Crystals that contain lithium, with density, transverse speed of sound and elastic constant C12

Below are 13 crystals that contain lithium, each with its density, transverse speed of sound and elastic constant C12 as calculated with SevenNet-l3i5+D3(BJ) in SevenNet.

\begin{tabular}{lrrr}
\hline
crystal & density (g/cm³) & transverse speed of sound (km/s) & C12 (GPa) \\
\hline
Li2BiCl5 (I4/m) & 3.47 & 1.72 & 8 \\
LiAsO3 (R-3c) & 3.98 & 2.44 & 53 \\
Li2SbOF5 (P3\_1) & 4.16 & 2.87 & 28 \\
LiGaSe2 (I-42d) & 4.28 & 1.89 & 29 \\
CaLiGaAs2 (P3m1) & 4.32 & 2.30 & 35 \\
KLiNbSbO6 (R3) & 4.90 & 3.95 & 54 \\
Li2TaOF5 (P3\_1) & 5.14 & 2.66 & 29 \\
LiCd5O3F5 (R3m) & 5.51 & 1.87 & 63 \\
LiPbBO4 (I-4) & 5.80 & 2.28 & 49 \\
Li2TaNbO6 (R-3) & 5.91 & 3.73 & 64 \\
LiNbAgSbO6 (R3) & 6.14 & 3.44 & 92 \\
LiTaNbAgO6 (R3) & 6.54 & 1.91 & 125 \\
LiTaO3 (R3c) & 7.37 & 3.14 & 67 \\
\hline
\end{tabular}

Crystals with a higher elastic constant C12 mostly have a higher density too. Li2TaOF5 and LiAsO3 are one counterexample. The elastic constant C12 of LiAsO3 (53 GPa) is higher than that of Li2TaOF5 (29 GPa), but the density of LiAsO3 (3.98 g/cm³) is lower than that of Li2TaOF5 (5.14 g/cm³).

These results say nothing about whether every crystal here can actually be made. Some exist only on paper.